Table of density and lattice parameter c for crystals of space group P4_2/m

This table contains calculated density and lattice parameter c for 6 crystals of space group P4_2/m. Method: MACE-MPA-0. Program: MACE.

```
crystal     density (g/cm³)  c (Å)
BaSrZrTiO6             5.52  8.210
PdS                    6.39  6.823
BaSrZrSnO6             6.06  8.395
LaScAlBiO6             7.00  7.919
BaSrZrHfO6             6.67  8.434
SrCaZrTiO6             4.65  8.149
```

Between lattice parameter c and density there is no evident correlation here. Some of these crystals exist only on paper, and calculations of this kind do not show which of them can be made.